# Values of mean nearest-neighbour distances for crystals that contain germanium

Calculations with PET-MAD-S 1.6, performed in UPET, provide the mean nearest-neighbour distances of the 8 crystals that contain germanium shown below. The mean atomic mass is not a calculated result but follows directly from the chemical formula.

| crystal | structure | mean atomic mass (u) | mean nearest-neighbour distance (Å) |
|---|---|---|---|
| TaSiGe | Fdd2 | 93.9 | 2.59 |
| Ti2WMoSi4Ge4 | C2 | 64.9 | 2.56 |
| ScVSiGe | Pmc2_1 | 49.2 | 2.52 |
| Si4Ge3Sn3 | Cm | 68.6 | 2.49 |
| Si2Ge | Imm2 | 42.9 | 2.37 |
| Si3Ge | P2/m | 39.2 | 2.36 |
| Ge3P4 | P31c | 48.8 | 2.33 |
| Si2GeC | R3m | 35.2 | 2.03 |

There is a general tendency for the mean atomic mass to be higher when the mean nearest-neighbour distance is larger. Against this tendency, the mean atomic mass of Ti2WMoSi4Ge4 is lower than that of Si4Ge3Sn3, 64.9 u as opposed to 68.6 u, even though Ti2WMoSi4Ge4 has the larger mean nearest-neighbour distance of the two (2.56 Å as opposed to 2.49 Å). Values of the mean nearest-neighbour distance extend from 2.59 Å in the case of TaSiGe to 2.03 Å in the case of Si2GeC.